# Summary of Young's modulus, elastic constant C11 and lattice parameter a in crystals of space group Pm-3m that contain nitrogen

The table lists the Young's modulus, elastic constant C11 and lattice parameter a of 10 crystals of space group Pm-3m that contain nitrogen, calculated with MACE-MPA-0 in MACE 0.3.16.

```
crystal  Young's modulus (GPa)  C11 (GPa)  a (Å)
In4CN3                     236      298.8   4.70
Zr3HfN4                    323      493.6   4.59
TaNb3N4                    137      617.4   4.45
Ca3SbN                     106      112.4   4.87
Y3InN                      142      150.2   4.84
Ca3PN                      117      134.0   4.74
HfIn3N4                    183      235.9   4.69
TiFe3N                     219      311.4   3.77
Sc4C3N                     198      280.8   4.65
ZrTi3N4                    340      496.6   4.37
```

Broadly, a higher elastic constant C11 goes with a smaller lattice parameter a in this set. TaNb3N4 runs against this trend: its elastic constant C11 is higher than that of TiFe3N (617.4 GPa against 311.4 GPa), yet its lattice parameter a, at 4.45 Å, is larger than the 3.77 Å of TiFe3N. In this set, the elastic constant C11 is highest for TaNb3N4 (617.4 GPa) and lowest for Ca3SbN (112.4 GPa).